**Calculated minimum direct gap and effective hole mass for crystals of space group P3m1**

Below are the calculated minimum direct gap and effective hole mass of 11 crystals of space group P3m1. The calculations used LDA as implemented in GPAW. The crystal structures used here had been relaxed beforehand with r2SCAN. The mean atomic mass depends only on the formula of a crystal and is therefore not part of the calculated results.

| crystal | minimum direct gap (eV) | mean atomic mass (u) | hole mass (mₑ) |
|---|---|---|---|
| Si4SnC5 | 2.3 | 29 | 0.6 |
| YAlP2 | 1.5 | 44 | 1.2 |
| ZnPbSeS | 1.1 | 96 | 0.6 |
| HfSi3O8 | 4.4 | 33 | 1.6 |
| AlIn3AsP3 | 0.4 | 67 | 0.1 |
| Si4GeC5 | 3.0 | 25 | 0.6 |
| Zn2CdSe3 | 0.5 | 80 | 0.2 |
| AlGeP | 1.0 | 44 | 0.2 |
| Mg2Cd4Se3S3 | 0.8 | 69 | 0.4 |
| ZnPb3Se2S2 | 1.5 | 114 | 0.6 |
| ZnCdSeS | 0.5 | 72 | 0.3 |

In most pairs of crystals, the one with the larger effective hole mass also has the larger minimum direct gap. The tendency does not hold for YAlP2 and Si4GeC5. Although the effective hole mass of YAlP2 is larger (1.2 mₑ compared with 0.6 mₑ), its minimum direct gap of 1.5 eV is smaller than the 3.0 eV of Si4GeC5. In effective hole mass, the table spans from AlIn3AsP3, at 0.1 mₑ, up to HfSi3O8, at 1.6 mₑ. Of the crystals in the table, 3 contain silicon. Their mean effective hole mass is 0.9 mₑ, against 0.5 mₑ for the others.